### Point defects in crystals that contain aluminium: maximum atomic spin moment and outward shift of the neighbours

Using the unnamed code with PBEsol, we computed the maximum atomic spin moment and outward shift of the neighbours of 10 point defects in crystals that contain aluminium. The results are listed in the table.

```
crystal     crystal structure                                                                   defect  max. spin moment of an atom (μB)  mean outward shift of neighbours (Å)
Al2O3                    C2/m                               Al vacancy (6-fold site), cell of 29 atoms                             0.421                                 0.205
ScAlO3                    R3c                                             Al vacancy, cell of 39 atoms                             0.350                                 0.165
Al4SnO8                  C2/m                               Al vacancy (4-fold site), cell of 38 atoms                             0.446                                 0.142
AlInCu2O4                C2/m    In vacancy, −0.5% biaxial strain in the (001) plane, cell of 31 atoms                             0.236                                 0.130
AlGaCu2O4                C2/m  Cu vacancy, +2.4% biaxial strain in the (10-10) plane, cell of 31 atoms                             0.153                                 0.104
Al6CoNiRu4               Cmmm                       Co-on-Al antisite (14-fold site), cell of 36 atoms                             1.439                                -0.019
TiAlO3                    R3c                                              O vacancy, cell of 39 atoms                             0.631                                -0.129
AlGaPN                    R3m                                              P vacancy, cell of 27 atoms                             0.079                                -0.206
AlPO4                     I-4     P vacancy, −1.5% biaxial strain in the (001) plane, cell of 47 atoms                             1.031                                -0.216
Al5As2P3                I-4m2                                             As vacancy, cell of 49 atoms                             0.045                                -0.317
```

Across the table, the maximum atomic spin moment did not follow the outward shift of the neighbours in any clear way.